Density and volume per atom across crystals that contain gallium

The density and volume per atom below are computed values. We got them with PBE in the unnamed plane-wave code, for 7 crystals that contain gallium. The mean atomic mass is just the formula, worked out. No calculation needed.

```
crystal	structure	density (g/cm³)	volume per atom (Å³)	mean atomic mass (u)
Li5GaSb2	F-43m	1.71	42.3	43
Al3Ga2As5	I-4m2	4.20	23.6	60
GaIn2P3	P1	4.43	24.5	65
Ga2S	R-3m	4.68	20.3	57
GaAs2	P-6m2	5.33	22.8	73
GaIn5P6	P-3m1	5.58	20.6	69
Ga3AsN2	P-3m1	6.66	13.0	52
```

The density and the volume per atom mostly pull in opposite directions. The crystals with the higher density tend to have the smaller volume per atom. But look at GaIn2P3 and Al3Ga2As5. GaIn2P3 has the higher density, 4.43 g/cm³ against 4.20 g/cm³. Yet its volume per atom is larger: 24.5 Å³ against 23.6 Å³. Why is GaIn2P3 denser than Al3Ga2As5? Its volume per atom is larger, after all. The answer is mass. The mean atomic mass of GaIn2P3 is 65 u, against 60 u for Al3Ga2As5. Density is mean atomic mass over volume per atom. So the heavier atoms win. For the volume per atom, the two ends are Li5GaSb2 at 42.3 Å³ and Ga3AsN2 at 13.0 Å³.